What the table holds is the density of states near the Fermi level and distance to the site's neighbours of 9 point defects in crystals that contain nitrogen, and every value comes from a PBEsol calculation run in VASP 6.6.1.

| crystal | crystal structure | defect | DOS within 0.4 eV of the Fermi level (states/eV per atom) | mean distance to neighbours (Å) |
|---|---|---|---|---|
| TaN | WC type | 5.56% Nb | 0.065 | 2.2262 |
| B3PN2 | P3m1 | S-doped, cell of 24 atoms | 0.092 | 1.9089 |
| Ga3As2N | P3m1 | Se-doped, cell of 24 atoms | 0.102 | 2.4886 |
| Y2PN | R-3m | Ba-doped, cell of 28 atoms | 0.198 | 2.8481 |
| Ta3Nb5N8 | P3m1 | 12.5% O | 0.203 | 2.2717 |
| HfMoN2 | P-6m2 | 25% Zr | 0.292 | 2.2714 |
| ZrHfTiN3 | P3m1 | V-doped, +3% biaxial strain in the (0001) plane, cell of 24 atoms | 0.385 | 2.2009 |
| TiN | rock salt | V-doped, cell of 32 atoms | 0.424 | 2.0934 |
| NbCrN | P4/nmm | Sb-doped, cell of 24 atoms | 0.466 | 2.3527 |

There is no obvious connection in this table between the density of states near the Fermi level of a crystal and its distance to the site's neighbours. If we look down the distance to the site's neighbours column, Ba-doped Y2PN has the largest distance to the site's neighbours, 2.8481 Å, while S-doped B3PN2 has the smallest distance to the site's neighbours, 1.9089 Å.